For 7 crystals that contain tin, the density and volume per atom were computed with optB86b-vdW+U in VASP. The table shows them.

| crystal | density (g/cm³) | volume per atom (Å³) |
|---|---|---|
| MgSnO2 (P4mm) | 4.12 | 17.623 |
| SiSn6O8 (F-43m) | 5.23 | 18.382 |
| ZnSnO2 (P4mm) | 5.32 | 16.850 |
| CuSnO2 (P4mm) | 5.75 | 15.481 |
| CdSnO2 (P4mm) | 6.39 | 17.096 |
| BaTiSnPbO6 (Pm) | 7.45 | 13.531 |
| BaSn2PbO6 (Pmm2) | 7.95 | 14.167 |

There is a tendency for the volume per atom to be smaller in crystals whose density is higher. SiSn6O8 and MgSnO2 go against this. The density of SiSn6O8 is higher (5.23 g/cm³ against 4.12 g/cm³), but its volume per atom is larger (18.382 Å³ against 17.623 Å³). SiSn6O8 is denser than MgSnO2 because its atoms are heavier on average, 58 u against 44 u. This holds although SiSn6O8 has the larger volume per atom, as density is mean atomic mass over volume per atom. The volume per atom ranges from 13.531 Å³ for BaTiSnPbO6 to 18.382 Å³ for SiSn6O8.